## Computed lattice parameter b, mean nearest-neighbour distance and density of states near the Fermi level across crystals of space group Cmm2 that contain tungsten

Set: 8 crystals of space group Cmm2 that contain tungsten. Quantities: lattice parameter b, mean nearest-neighbour distance and density of states near the Fermi level. Source: PBE calculations in SIESTA 5.4.2. Mean atomic mass comes from the formula, not from the calculations.

```
crystal   b (Å)  mean atomic mass (u)  mean nearest-neighbour distance (Å)  DOS within 0.2 eV of the Fermi level (states/eV per atom)
AlW      4.4362                   105                                 2.70                                                       0.51
WMo      4.5021                   140                                 2.74                                                       0.55
TaAgW2   4.5121                   164                                 2.75                                                       0.60
TaW2Mo   4.5652                   161                                 2.75                                                       0.40
NbW      4.5865                   138                                 2.77                                                       0.69
TiTaW2   4.5902                   149                                 2.75                                                       1.18
TaNbW2   4.6111                   160                                 2.76                                                       0.69
TaW      4.6292                   182                                 2.77                                                       0.75
```

A larger lattice parameter b usually goes with a larger mean nearest-neighbour distance in this table. Compare TaNbW2 and NbW. TaNbW2 has the larger lattice parameter b, 4.6111 Å against 4.5865 Å. Its mean nearest-neighbour distance, 2.76 Å, is still smaller than the 2.77 Å of NbW.